**Films with (11-20) faces: ionisation energy, electron affinity and band gap**

The following table covers 10 films with (11-20) faces. The ionisation energy, electron affinity and band gap given there were calculated in GPAW 26.7.0 with PBE.

\begin{tabular}{lrrrrr}
\hline
crystal & crystal structure & film & ionisation energy (eV) & electron affinity (eV) & band gap (eV) \\
\hline
CsKY2F8(11-20) & – & 8 Å, Cs at the surface & 7.35 & 1.0 & 6.3 \\
CaClF(11-20) & P6\_3/mmc & 5.9 Å & 6.70 & 1.9 & 4.8 \\
Ge3Sn(11-20) & P3m1 & 4.2 Å, H-capped & 5.37 & 2.9 & 2.4 \\
GaAlN2(11-20) & P3m1 & 9.5 Å & 5.83 & 3.6 & 2.2 \\
KSbO3(11-20) & R-3 & 8.2 Å & 6.20 & 4.0 & 2.2 \\
YCuTeO(11-20) & P3m1 & 6.0 Å & 4.17 & 2.7 & 1.4 \\
SiGe(11-20) & R-3m & 9.9 Å, H-capped & 4.57 & 3.6 & 1.0 \\
Ga2BiSb(11-20) & R3m & 8.9 Å & 4.11 & 3.8 & 0.4 \\
AlGaSbAs(11-20) & R3m & 6.4 Å & 4.93 & 4.7 & 0.2 \\
BiSb(11-20) & – & 9 Å, Sb at the surface & 4.37 & 4.2 & 0.2 \\
\hline
\end{tabular}

The 4 crystals that contain antimony have a mean band gap of 0.8 eV, the others one of 3.0 eV. There is a general tendency for the electron affinity to be smaller where the band gap is larger. An exception can be seen in KSbO3(11-20), whose band gap (2.2 eV) is larger than that of SiGe(11-20) (1.0 eV), while its electron affinity (4.0 eV) is larger than that of SiGe(11-20) (3.6 eV).